The table below lists the mean nearest-neighbour distance, minimum direct gap and electron affinity of 13 films with (11-20) faces. I calculated all values with r2SCAN in the unnamed code.

```
crystal           crystal structure    film  mean nearest-neighbour distance (Å)  minimum direct gap (eV)  electron affinity (eV)
ScInN2(11-20)                  R-3m  14.8 Å                                 2.20                     0.81                     3.5
ScInO3(11-20)                   R3c  10.8 Å                                 2.05                     2.60                     4.2
RbBrO3(11-20)                   R3m   6.1 Å                                 1.90                     4.98                     1.9
K4ZnP2(11-20)                  R-3m   5.7 Å                                 2.73                     0.78                     1.2
Al3InN4(11-20)                 P3m1   4.8 Å                                 1.86                     1.44                     3.9
Y2Sc2Si3(11-20)               P-6m2   4.7 Å                                 2.70                     0.21                     3.3
ZnHgTeSe(11-20)                P3m1   6.4 Å                                 2.54                     1.82                     3.8
GaInSbAs(11-20)                 R3m   8.5 Å                                 2.57                     1.06                     3.9
Ga4SbAsP2(11-20)                R3m   6.1 Å                                 2.39                     0.55                     4.8
AlInBiAs(11-20)                 R3m  11.2 Å                                 2.57                     0.71                     4.1
ZnAlInO4(11-20)                 R3m   6.6 Å                                 1.90                     2.42                     4.1
ScAlGaN3(11-20)                P3m1   9.7 Å                                 1.90                     2.31                     2.4
MgSiN2(11-20)                  P3m1  10.8 Å                                 1.76                     2.08                     2.6
```

Knowing the minimum direct gap of a crystal in this table tells me little about its electron affinity.